Below are 19 crystals that contain zinc. For each one, the table shows the maximum zone-centre phonon frequency without LO shift, density and minimum optical phonon frequency that come out of our MACE-MPA-0+D3(BJ) calculations in MACE.

```
crystal             max. phonon at Γ, no LO shift (cm⁻¹)  density (g/cm³)  min. optical phonon at Γ (cm⁻¹)
MgZnCl4 (P2/m)                                    315.10              2.9                             86.3
Na2ZnSnO4 (C222_1)                                646.37              4.1                             54.1
MgZnFeH6 (F-43m)                                 1930.44              4.2                            101.4
ZnCdH4O4 (P2/m)                                  3715.26              4.5                             42.8
MgZnTe2 (P3m1)                                    256.92              4.6                             36.8
MgZn2CdSe4 (Pm)                                   281.65              4.8                             32.2
ZnCdSeS (P3m1)                                    271.76              5.0                             40.6
Mg4Zn3O7 (R3m)                                    592.68              5.0                             71.0
Zn5Ge3O8 (Pm)                                     628.23              5.1                             30.2
MgZn2SnO4 (P-42m)                                 445.28              5.1                             72.8
Zn2BrN (Pnma)                                     659.92              5.2                            -41.8
ZnCdTeSe (R3m)                                    176.84              5.6                             29.0
MgZn3Cd2O6 (Cm)                                   534.58              5.6                             51.3
ZnSn3O4 (I4mm)                                    538.86              5.6                             77.0
ZnCdTe2 (P-4m2)                                   169.33              5.7                             34.8
ZnSn2O3 (P4/nmm)                                  522.05              5.7                            -57.0
Zn2CdSnO4 (Imm2)                                  525.65              5.8                           -108.2
ZnCdSn2O4 (Imm2)                                  529.74              5.9                            -35.9
SrLaTaZnO6 (F-43m)                                853.84              7.3                           -235.9
```

The table shows a clear tendency. Crystals whose density is higher mostly have a minimum optical phonon frequency that is lower. Take ZnSn3O4 and MgZnTe2. The density of ZnSn3O4 is higher, 5.6 g/cm³ against 4.6 g/cm³, but its minimum optical phonon frequency, 77.0 cm⁻¹, is higher than that of MgZnTe2, 36.8 cm⁻¹. Averaging the density over the 7 crystals that contain magnesium gives 4.6 g/cm³. Over the remaining crystals it gives 5.5 g/cm³.

Check the signs in the phonon table. A negative entry means the frequency is imaginary, and with an imaginary frequency the structure cannot stay stable in this form. These calculations do not tell us whether all of these crystals can be made, and some of them exist only on paper.